# Computed formation energy, density and lattice parameter b of crystals of space group Amm2 that contain lead

For each of 9 crystals of space group Amm2 that contain lead, the formation energy, density and lattice parameter b were calculated with LAK in VASP 6.6.1 and entered in the table below.

```
crystal        formation energy (eV/atom)  density (g/cm³)  b (Å)
SnPbBiSbCl2O4                     -1.5582              6.6  5.589
ScPb2BiO6                         -1.8611              8.4  5.972
SnPbBi2Cl2O4                      -1.5427              7.2  5.627
HfTiPb2O6                         -2.8100              8.8  5.801
SnPbSb2Cl2O4                      -1.5562              6.0  5.590
ScNbPb2O6                         -2.6103              7.4  5.905
Ge4Sn3Pb                           0.0842              5.6  8.940
Si3Ge4Pb                           0.1831              4.9  8.243
ScTaPb2O6                         -2.7318              8.6  5.865
```

The formation energy and the density broadly run against each other: crystals whose formation energy is higher mostly have a lower density. An exception is ScPb2BiO6: its formation energy is higher than that of ScNbPb2O6 (-1.8611 eV/atom against -2.6103 eV/atom), yet its density is higher (8.4 g/cm³ against 7.4 g/cm³). Averaged over the 3 crystals that contain scandium, the density is 8.1 g/cm³, against 6.5 g/cm³ for the others. The density ranges from 4.9 g/cm³ for Si3Ge4Pb to 8.8 g/cm³ for HfTiPb2O6.